# Lattice parameter a, minimum direct gap and lattice parameter b calculated for crystals of space group I2_12_12_1

In this example, 8 crystals of space group I2_12_12_1 are compared. Their lattice parameter a, minimum direct gap and lattice parameter b were calculated with HSE06, using the unnamed plane-wave code.

<table>
<tr><th>crystal</th><th>a (Å)</th><th>minimum direct gap (eV)</th><th>b (Å)</th></tr>
<tr><td>Zn2HgTe3</td><td>4.4517</td><td>0.6</td><td>7.560</td></tr>
<tr><td>Zn2HgSe3</td><td>4.1348</td><td>0.9</td><td>7.000</td></tr>
<tr><td>Zn2HgS3</td><td>3.9380</td><td>1.6</td><td>6.653</td></tr>
<tr><td>LiInSeS</td><td>5.7864</td><td>2.9</td><td>5.904</td></tr>
<tr><td>SbNO</td><td>5.3534</td><td>3.0</td><td>5.830</td></tr>
<tr><td>LiGaSeS</td><td>5.6542</td><td>3.7</td><td>5.783</td></tr>
<tr><td>AsNO</td><td>4.8131</td><td>4.7</td><td>5.116</td></tr>
<tr><td>PNO</td><td>4.4906</td><td>7.2</td><td>4.820</td></tr>
</table>

Sorting by minimum direct gap gives exactly the reverse of the order obtained by sorting by lattice parameter b. The smallest minimum direct gap in this set, 0.6 eV, belongs to Zn2HgTe3, and the largest minimum direct gap, 7.2 eV, belongs to PNO.

The series PNO 7.2 eV, AsNO 4.7 eV, SbNO 3.0 eV shows what happens when one element is moved down its group of the periodic table: the minimum direct gap decreases at every step. When the mean minimum direct gap is taken separately, 1.0 eV is obtained for the 3 crystals that contain zinc and 4.3 eV for the others.